The table lists the distance to the site's neighbours and change in volume per atom of 16 point defects in crystals that contain carbon, calculated with SevenNet-0 in SevenNet 0.13.0.

| crystal | crystal structure | defect | mean distance to neighbours (Å) | change in volume (%) |
|---|---|---|---|---|
| Si2GeC | Pmn2_1 | 25% In | 2.24 | 11.514 |
| Ge5C3 | Pmm2 | 16.7% P | 2.32 | 6.834 |
| Si2Ge3C | Imm2 | 6.67% Bi | 2.41 | 3.425 |
| LaC2 | I4/mmm | S-doped, cell of 24 atoms | 1.69 | 2.835 |
| Zr2CS | P6_3/mmc | P-doped, cell of 32 atoms | 2.51 | 2.803 |
| Ta2Nb4CN2 | C2 | 8.33% Pb | 2.55 | 2.033 |
| TaVC2 | P4/mmm | 25% W | 2.22 | 2.017 |
| NbC | rock salt | 12.5% Sn | 2.29 | 1.982 |
| Nb2PC | P6_3/mmc | 25% As | 2.69 | 1.422 |
| WSiC2 | P3m1 | Ga-doped, cell of 32 atoms | 2.00 | 1.407 |
| Si5Ge4C | R3m | Al-doped, cell of 30 atoms | 2.45 | 0.747 |
| SiGe2C | P3m1 | Al-doped, cell of 36 atoms | 2.10 | -0.159 |
| Cr23C6 | Fm-3m | N-doped, cell of 29 atoms | 2.08 | -0.284 |
| Si2PbC3 | P6_3mc | N-doped, cell of 36 atoms | 1.79 | -0.380 |
| KSrCO3F | Amm2 | Bi-doped, +2% biaxial strain in the (11-20) plane, cell of 28 atoms | 2.55 | -0.679 |
| Ti4CN3 | R-3m | O-doped, cell of 32 atoms | 2.14 | -0.722 |

Among the crystals listed, the distance to the site's neighbours gives no clear indication of the change in volume per atom.